The following values of mean nearest-neighbour distance and surface energy were calculated for 12 films with (11-20) faces with PET-MAD-S 1.6, using UPET.

| crystal | crystal structure | film | mean nearest-neighbour distance (Å) | surface energy (J/m²) |
|---|---|---|---|---|
| Ga3In2As5(11-20) | R3m | 4.1 Å | 2.46 | 0.49 |
| AlBBiAs(11-20) | R3m | 3.9 Å | 2.18 | 0.63 |
| MoP(11-20) | P6_3/mmc | 8.0 Å | 2.39 | 2.33 |
| NbN(11-20) | WC type | 8.9 Å | 2.16 | 3.30 |
| Ag2F(11-20) | CdI2 type | 4.6 Å | 2.40 | 0.78 |
| Cd2PI(11-20) | R3m | 6.5 Å | 2.55 | 0.31 |
| Si2GeC(11-20) | R3m | 3.5 Å | 1.92 | 0.89 |
| Cd2SeS(11-20) | R3m | 6.4 Å | 2.52 | 0.44 |
| BaAlSi(11-20) | P-6m2 | 10.7 Å | 2.81 | 0.87 |
| AlSb(11-20) | wurtzite | 8.7 Å | 2.64 | 0.60 |
| Nb2N(11-20) | P-31m | 10.5 Å | 2.12 | 2.98 |
| ScVC2(11-20) | R-3m | 4.6 Å | 2.04 | 2.98 |

The mean nearest-neighbour distance is mostly smaller where the surface energy is higher, though not in every case. The tendency does not hold for BaAlSi(11-20) and Ga3In2As5(11-20). Although BaAlSi(11-20) has the higher surface energy, 0.87 J/m² compared with 0.49 J/m², its mean nearest-neighbour distance of 2.81 Å is larger than the 2.46 Å of Ga3In2As5(11-20). At 3.30 J/m², the surface energy of NbN(11-20) is the highest in the set. That of Cd2PI(11-20), 0.31 J/m², is the lowest.